# Computed Fermi velocity and density of states near the Fermi level for a set of crystals that contain sulfur

For 9 crystals that contain sulfur, the Fermi velocity and density of states near the Fermi level were calculated with LDA (VWN) using FLEUR MaX-R8.1, and the results are collected in the table below. Before these calculations, all structures had been relaxed with rev-vdW-DF2. The calculations do not produce the mean atomic mass, which is determined by the formula of each crystal.

| crystal | mean Fermi velocity (×10⁵ m/s) | DOS within 0.2 eV of the Fermi level (states/eV per atom) | mean atomic mass (u) |
|---|---|---|---|
| HgS (Cmcm) | 6.71 | 0.4 | 116 |
| NiPtTeS (R3m) | 4.60 | 0.7 | 103 |
| TaS2 (R-3m) | 5.20 | 0.5 | 82 |
| NiPtS2 (R3m) | 4.79 | 0.6 | 79 |
| ZnSnS2 (P4mm) | 4.33 | 0.2 | 62 |
| TiSeS (P3m1) | 3.55 | 0.2 | 53 |
| NbS2 (R-3m) | 4.40 | 0.6 | 52 |
| VS2 (CdI2 type) | 3.24 | 0.7 | 38 |
| VS2 (R-3m) | 3.14 | 0.7 | 38 |

On the whole, the mean atomic mass tends to rise with the Fermi velocity. The tendency does not hold for TaS2 and NiPtTeS. The Fermi velocity is 5.20 ×10⁵ m/s for TaS2 and 4.60 ×10⁵ m/s for NiPtTeS, while the mean atomic mass is 82 u and 103 u respectively, so the mean atomic mass of TaS2 is lower. A steady rise in the Fermi velocity is seen when a single element is taken down its group: VS2 (R-3m) 3.14 ×10⁵ m/s, NbS2 4.40 ×10⁵ m/s, TaS2 5.20 ×10⁵ m/s. HgS tops the table for Fermi velocity with 6.71 ×10⁵ m/s, while VS2 (R-3m) comes last with 3.14 ×10⁵ m/s.